For 19 crystals that contain gallium, the following table gives the formation energy and bulk modulus as calculated with SevenNet-0 in SevenNet. The mean atomic mass is included for reference and follows from the formula alone.

\begin{tabular}{lrrr}
\hline
crystal & formation energy (eV/atom) & mean atomic mass (u) & bulk modulus (GPa) \\
\hline
Ga2SiO5 (Pnma) & -2.2215 & 31 & 129.2 \\
Sc6GaN7 (C2/m) & -1.6918 & 31 & 199.8 \\
Mn4AlGaB4 (C2/m) & -0.4495 & 36 & 208.9 \\
Sc3GaInN5 (Cm) & -1.1400 & 39 & 195.8 \\
YGa3O6 (R3) & -2.2400 & 39 & 161.5 \\
Sc2GaInN4 (P4/mmm) & -0.9314 & 41 & 202.6 \\
GaCuO2 (R3m) & -1.0884 & 41 & 105.5 \\
Ga3InN4 (Pm-3m) & 0.0712 & 48 & 254.6 \\
Al2Ga3InAs2N4 (Cm) & -0.3057 & 49 & 79.9 \\
Al4Ga2As4PN (C222) & -0.4732 & 49 & 74.5 \\
Al2GaBAs4 (P3m1) & -0.1868 & 54 & 67.4 \\
Al3Ga2As4P (R3m) & -0.4584 & 55 & 67.5 \\
GaCdCuS3 (Cc) & -0.5787 & 57 & 61.7 \\
Al2Ga3InAs4N2 (Cm) & -0.2489 & 59 & 58.9 \\
Mn3Ga2Fe3 (Amm2) & -0.0714 & 59 & 94.4 \\
AlGaSbP (P3m1) & -0.3039 & 62 & 60.6 \\
Ga4SbAsP2 (P-42m) & -0.3057 & 67 & 60.8 \\
GaCu6Sn (P-3m1) & -0.0411 & 71 & 117.1 \\
BaGa3Sn2 (P-3m1) & -0.3065 & 97 & 32.4 \\
\hline
\end{tabular}

On the whole, crystals with a higher bulk modulus have a lower mean atomic mass, though not every pair follows this. Not all crystals follow this pattern. The bulk modulus is higher for Ga3InN4 (254.6 GPa) than for Ga2SiO5 (129.2 GPa), whereas the mean atomic mass of Ga3InN4 (48 u) is higher than that of Ga2SiO5 (31 u). Looking down the bulk modulus column, the largest value belongs to Ga3InN4 (254.6 GPa) and the smallest to BaGa3Sn2 (32.4 GPa).